Calculated surface energy, electron affinity, ionisation energy and band gap of films with (100) faces

The calculations used PBE+D3 as implemented in SIESTA 5.4.2. They were carried out for 9 films with (100) faces. The table gives the resulting surface energy, electron affinity, ionisation energy and band gap.

```
crystal         crystal structure    film  surface energy (J/m²)  electron affinity (eV)  ionisation energy (eV)  band gap (eV)
CaHgF4(100)                  Cmmm  10.9 Å                  0.568                    5.63                     7.6           1.99
CdSO4(100)                 Pmn2_1   6.6 Å                  0.625                    4.80                     7.4           2.64
AgP2(100)                  P2_1/c  11.3 Å                  0.651                    2.72                     3.8           1.04
AlGa4As4P(100)              I-4m2   6.0 Å                  0.887                    4.65                     5.0           0.33
MgPbO2(100)                P4/nmm   9.6 Å                  0.927                    3.42                     4.8           1.34
NaZnP(100)                 P4/nmm   6.0 Å                  0.966                    3.15                     3.6           0.47
ZnSnO3(100)                  C2/m  19.0 Å                  0.978                    5.61                     6.0           0.41
SiGeO4(100)                  Cmmm   6.1 Å                  1.255                    5.34                     8.1           2.74
LaSbO4(100)                  Pbcn   8.1 Å                  1.352                    4.31                     6.4           2.13
```

The largest band gap in the table belongs to SiGeO4(100), with 2.74 eV. The smallest belongs to AlGa4As4P(100), with 0.33 eV. Where the band gap is larger, the ionisation energy is mostly higher too.

AgP2(100) and AlGa4As4P(100) go against this tendency. AgP2(100) has the larger band gap, 1.04 eV against 0.33 eV. Yet its ionisation energy is lower, 3.8 eV against 5.0 eV. Taken together, the 3 crystals that contain phosphorus average 0.61 eV in band gap. The remaining crystals average 1.88 eV.